For 9 point defects in crystals that contain sulfur the maximum atomic spin moment and maximum gap near the Fermi level were computed with HSE06, using VASP 6.6.1, and the results are listed below. Before these calculations, the structures had been relaxed with a different method, r2SCAN+D3(BJ).

| crystal | crystal structure | defect | max. spin moment of an atom (μB) | max. gap near the Fermi level (eV) |
|---|---|---|---|---|
| Hf2SeS3 | P3m1 | Se vacancy, cell of 23 atoms | 0.001 | 1.293 |
| Ga3InS4 | P3m1 | As-doped, cell of 32 atoms | 0.215 | 1.256 |
| WMo3Se2S6 | Pmm2 | Bi-doped, cell of 24 atoms | 0.218 | 0.621 |
| SbAsS3 | C2/m | Sb vacancy, cell of 29 atoms | 0.118 | 1.162 |
| HfSn3S8 | Cm | S vacancy (site 1 of 8), cell of 23 atoms | 0.001 | 0.325 |
| ZrSnS4 | P3m1 | In-doped, cell of 24 atoms | 0.102 | 1.548 |
| W5Te4Se2S4 | Cm | 10% Sb | 0.347 | 0.307 |
| ZrHf2Se3S3 | P3m1 | 12.5% Nb | 0.683 | 0.306 |
| Sn2SeS3 | Cm | 5.56% As | 0.276 | 0.608 |

Crystals with a larger maximum atomic spin moment tend to have a smaller maximum gap near the Fermi level, though this is a tendency rather than a strict rule. As-doped Ga3InS4 and the S vacancy in HfSn3S8 are a case where the trend breaks. Although As-doped Ga3InS4 has the larger maximum atomic spin moment, at 0.215 μB versus 0.001 μB, its maximum gap near the Fermi level is larger, at 1.256 eV versus 0.325 eV.

Among the crystals, 5 contain selenium. Their average maximum atomic spin moment is 0.305 μB, against 0.109 μB for the rest of the table. A similar maximum atomic spin moment does not mean a similar maximum gap near the Fermi level. As-doped Ga3InS4 has 0.215 μB and Bi-doped WMo3Se2S6 has 0.218 μB, yet the maximum gaps near the Fermi level are 1.256 eV and 0.621 eV.